Crystals that contain nickel, density of states near the Fermi level, volume per atom and density

For 9 crystals that contain nickel I calculated the density of states near the Fermi level, volume per atom and density with PBE, running the calculations in Quantum ESPRESSO. The table lists the results. The mean atomic mass follows from the chemical formula alone, so it is not a computed result.

```
crystal	mean atomic mass (u)	DOS within 0.2 eV of the Fermi level (states/eV per atom)	volume per atom (Å³)	density (g/cm³)
BeNi (CsCl type)	33.9	0.49	8.915	6.3
Co3NiCu2 (C2/m)	60.4	1.32	11.226	8.9
HfTaNi6 (P-6m2)	88.9	0.47	12.645	11.7
V3Ni (Pm-3n)	52.9	1.42	12.711	6.9
Al2NiRu (P4/mmm)	53.4	0.35	12.902	6.9
Mg2Ni3P (R-3m)	42.6	0.52	12.990	5.4
NiAu (WC type)	127.8	1.43	14.701	14.4
SrNi2Ge2 (I4/mmm)	70.1	0.64	18.161	6.4
ZnNi2PdSb4 (P2/m)	97.0	0.40	19.824	8.1
```

Most crystals with a higher density also come out with a higher mean atomic mass. Against this tendency, the mean atomic mass of V3Ni (52.9 u) is lower than that of SrNi2Ge2 (70.1 u), although V3Ni has a higher density (6.9 g/cm³ against 6.4 g/cm³). Compared with V3Ni, SrNi2Ge2 is less dense although its atoms are heavier. Density equals the mean atomic mass divided by the volume per atom, and the volume per atom of SrNi2Ge2 is 18.161 Å³, against 12.711 Å³ for V3Ni. That explains it.